The following table summarizes the Fermi velocity and density of states near the Fermi level calculated for 8 crystals of space group P-6m2, where every calculation used PW91 in GPAW 26.7.0. All calculations were carried out on structures that had been relaxed beforehand using PBE.

```
crystal  mean Fermi velocity (×10⁵ m/s)  DOS within 0.2 eV of the Fermi level (states/eV per atom)
Fe2TeSe                           1.161                                                      1.355
CoNi2Pd                           2.699                                                      1.268
Fe2CoPd                           2.267                                                      1.257
ZrVN2                             3.494                                                      0.657
Mn2BiSb                           4.995                                                      0.532
HfWN2                             2.646                                                      0.292
Zn2TeSe                           5.003                                                      0.229
Cd2TeSe                           3.701                                                      0.158
```

Across the table, the density of states near the Fermi level generally runs opposite to the Fermi velocity: where the Fermi velocity is higher, the density of states near the Fermi level is usually lower. For ZrVN2 and HfWN2 the tendency does not hold. With 3.494 ×10⁵ m/s, the Fermi velocity of ZrVN2 is higher than the 2.646 ×10⁵ m/s of HfWN2, yet its density of states near the Fermi level, 0.657 states/eV per atom, is higher than 0.292 states/eV per atom. The Fermi velocity is highest for Zn2TeSe (5.003 ×10⁵ m/s) and lowest for Fe2TeSe (1.161 ×10⁵ m/s).